Each row of the table is one of 11 crystals that contain indium. The columns give the mean nearest-neighbour distance, bulk modulus and estimated Vickers hardness from PET-OMat-S calculations. UPET was used for all of them.

```
crystal        structure  mean nearest-neighbour distance (Å)  bulk modulus (GPa)  estimated Vickers hardness (GPa)
AlIn2Sb3            P3m1                                 2.78                  39                               2.9
AlIn4Sb4As          Imm2                                 2.77                  41                               3.1
Al2In4Sb3As3          Cm                                 2.66                  45                               3.4
In4SbAs3           P-43m                                 2.72                  45                               3.5
AlGa2InSb4          Pmm2                                 2.72                  42                               3.6
InAs                Pa-3                                 2.65                  46                               3.7
In2AsP             I-42d                                 2.61                  53                               4.4
Al2In4As3P3           Cm                                 2.52                  59                               4.7
AlGa2In3As3P3       P31m                                 2.51                  59                               4.8
AlGaInAs3           Pmm2                                 2.53                  57                               4.9
Al3GaIn4As4P4         P1                                 2.47                  62                               5.2
```

Crystals with a higher bulk modulus mostly have a smaller mean nearest-neighbour distance. This is a tendency, not a strict rule. The mean nearest-neighbour distance is largest for AlIn2Sb3 (2.78 Å). It is smallest for Al3GaIn4As4P4 (2.47 Å).